Maximum zone-centre phonon frequency without LO shift, lattice parameter c, minimum optical phonon frequency and mean nearest-neighbour distance for a set of crystals of space group P-62m that contain iridium

For 9 crystals of space group P-62m that contain iridium we tabulate the maximum zone-centre phonon frequency without LO shift, lattice parameter c, minimum optical phonon frequency and mean nearest-neighbour distance. These are computed results, obtained with PBEsol using the unnamed code.

```
crystal,"max. phonon at Γ, no LO shift (cm⁻¹)",c (Å),min. optical phonon at Γ (cm⁻¹),mean nearest-neighbour distance (Å)
ThCdIr,176.10,4.02,68,2.86
Zr3Al3PdIr2,330.45,3.44,113,2.66
ThZnIr,184.43,3.97,75,2.77
HfIrSi,402.90,3.92,59,2.55
ThInIr,176.89,4.03,74,2.88
ScIrSb,258.17,4.24,-55,2.72
Al2Ir,435.55,2.97,95,2.57
Ti3In3Ir2,271.16,3.00,77,2.73
Sc3Al3Ga2Ir,382.35,4.09,122,2.65
```

The maximum zone-centre phonon frequency without LO shift and the mean nearest-neighbour distance tend to move in opposite directions: a higher maximum zone-centre phonon frequency without LO shift mostly goes with a smaller mean nearest-neighbour distance. One case running against this is ThInIr, whose maximum zone-centre phonon frequency without LO shift (176.89 cm⁻¹) exceeds that of ThCdIr (176.10 cm⁻¹) while its mean nearest-neighbour distance (2.88 Å) is larger than that of ThCdIr (2.86 Å). For the mean nearest-neighbour distance, the extremes are ThInIr (2.88 Å) and HfIrSi (2.55 Å), the former being the largest and the latter the smallest.

Imaginary frequencies are written as negative numbers in this table. Such a frequency indicates that the structure, as set up here, is not stable.